Computed formation energy, volume per atom and density in crystals that contain hafnium

In this table you will find 16 crystals that contain hafnium. I computed their formation energy, volume per atom and density with PBEsol, running the unnamed code. The mean atomic mass in the table is not a result of the calculations. It follows directly from the formula.

| crystal | structure | formation energy (eV/atom) | volume per atom (Å³) | mean atomic mass (u) | density (g/cm³) |
|---|---|---|---|---|---|
| HfAu3 | R-3m | -0.3684 | 17.901 | 192 | 17.8 |
| Hf6Ta | I4/mmm | 0.1226 | 21.023 | 179 | 14.1 |
| HfW2SnTe8 | C2/m | -0.1421 | 28.624 | 140 | 8.1 |
| Hf5Ge3 | P6_3/mcm | -0.7479 | 18.572 | 139 | 12.4 |
| Hf3PtSi4 | Pm | -0.6801 | 16.419 | 105 | 10.7 |
| HfTa3Si4 | Pmmm | -0.3577 | 15.759 | 104 | 11.0 |
| HfMnCo | Imma | -0.3428 | 13.310 | 97 | 12.2 |
| Hf2GeSnC2 | Imm2 | 0.1229 | 18.751 | 95 | 8.4 |
| HfTiGe2 | P2_1/m | -0.6916 | 16.772 | 93 | 9.2 |
| Hf2NbN3 | I4/mmm | -1.6534 | 11.144 | 82 | 12.2 |
| Hf5Cr2WN8 | Cm | -1.1081 | 10.700 | 81 | 12.5 |
| Hf2Si4Ge5C | P3m1 | 0.3057 | 19.021 | 70 | 6.1 |
| HfTiC2 | Pmmn | -0.9167 | 11.102 | 63 | 9.4 |
| Hf2Ti4C3N3 | Cm | -1.4371 | 10.364 | 52 | 8.4 |
| HfNb2V3N6 | P3m1 | -1.2385 | 9.637 | 50 | 8.6 |
| HfV3O8 | Pmmm | -2.6035 | 10.417 | 38 | 6.1 |

On the whole, crystals with a larger volume per atom also have a higher formation energy, though the rule is not strict. Compare Hf5Ge3 and HfMnCo. The volume per atom is 18.572 Å³ for Hf5Ge3 and 13.310 Å³ for HfMnCo, the formation energy -0.7479 eV/atom and -0.3428 eV/atom. Here the crystal with the larger volume per atom has the lower formation energy, contrary to the trend.